The distance to the site's neighbours and change in volume per atom of point defects in crystals that contain carbon

Using UPET, the distance to the site's neighbours and change in volume per atom of 10 point defects in crystals that contain carbon were calculated with PET-MAD-S 1.6. The results are set out in the table below.

```
crystal	crystal structure	defect	mean distance to neighbours (Å)	change in volume (%)
VSiC2	P3m1	B-doped, cell of 32 atoms	1.7706	-2.13
Ta3SiC4	P-43m	16.7% Ga	2.0702	-1.00
Sc8CN3	R-3m	Hf-doped, cell of 24 atoms	2.1728	-0.15
Ta4WC5	R-3m	O-doped, cell of 40 atoms	2.3620	0.27
Si2GeC	P3m1	B-doped, cell of 32 atoms	2.0469	1.09
Si2C	C2/m	6.25% As	2.0702	1.19
HfSiC2	Cmc2_1	Sb-doped, +1.5% biaxial strain in the (10-10) plane, cell of 32 atoms	2.1677	1.46
Si3Ge3SnC	Pmm2	P-doped, cell of 32 atoms	2.3877	3.35
Ti2MoCN2	P-6m2	S-doped, cell of 24 atoms	2.3146	4.12
HfTi2CN2	P3m1	12.5% P	2.3696	4.28
```

There is a tendency for change in volume per atom and distance to the site's neighbours to go together: a larger change in volume per atom generally comes with a larger distance to the site's neighbours. Compare Sb-doped HfSiC2 with O-doped Ta4WC5. The change in volume per atom of Sb-doped HfSiC2 is 1.46 %, that of O-doped Ta4WC5 0.27 %, and yet the distance to the site's neighbours of Sb-doped HfSiC2 (2.1677 Å) is smaller than that of O-doped Ta4WC5 (2.3620 Å). The 3 crystals that contain nitrogen have a mean change in volume per atom of 2.75 %, the others one of 0.60 %. The largest change in volume per atom in the table belongs to HfTi2CN2 with 12.5% P, at 4.28 %, and the smallest to B-doped VSiC2, at -2.13 %.